The maximum atomic spin moment, distance to the site's neighbours, density of states near the Fermi level and change in volume per atom given below for 13 point defects in crystals that contain titanium come from calculations with PBE in VASP 6.6.1.

| crystal | crystal structure | defect | max. spin moment of an atom (μB) | mean distance to neighbours (Å) | DOS within 0.4 eV of the Fermi level (states/eV per atom) | change in volume (%) |
|---|---|---|---|---|---|---|
| MgTiCu2 | P4/mmm | 12.5% Ta | 0.4 | 2.66 | 0.696 | 0.124 |
| TiTaNi4 | F-43m | Hf-doped, cell of 24 atoms | 0.3 | 2.87 | 1.234 | 1.360 |
| TiCrO4 | Cmmm | Sb-doped, cell of 24 atoms | 2.3 | 2.00 | 0.273 | 2.008 |
| TiAlCoPt | Pmmm | 25% Sc | 0.9 | 2.80 | 0.655 | 1.862 |
| Ti2RuRe | Heusler | V-doped, cell of 32 atoms | 1.7 | 2.72 | 0.641 | 0.190 |
| TiVO4 | Cmmm | Al-doped, cell of 24 atoms | 0.9 | 1.92 | 0.347 | -2.275 |
| TiNbCN | R3m | Mn-doped, cell of 28 atoms | 1.8 | 2.18 | 0.406 | -0.445 |
| TiHClO | Pmm2 | 12.5% S | 1.1 | 2.28 | 0.390 | -0.439 |
| Mg7Ti | P-6m2 | Li-doped, cell of 24 atoms | 1.2 | 3.13 | 0.695 | -0.505 |
| TiIrO4 | Cmmm | Ru-doped, cell of 24 atoms | 0.9 | 1.98 | 0.426 | -0.251 |
| LiTi2O4 | spinel | Fe-doped, cell of 28 atoms | 3.3 | 1.99 | 0.514 | 0.878 |
| TiCrCo4 | F-43m | W-doped, cell of 24 atoms | 2.5 | 2.75 | 1.507 | -0.881 |
| HfTiN2 | Cmmm | V-doped, cell of 24 atoms | 1.5 | 2.20 | 0.410 | -0.295 |

The largest maximum atomic spin moment in the table belongs to Fe-doped LiTi2O4, at 3.3 μB, while Hf-doped TiTaNi4 has the smallest, at 0.3 μB. No consistent trend links the distance to the site's neighbours to the maximum atomic spin moment in these data.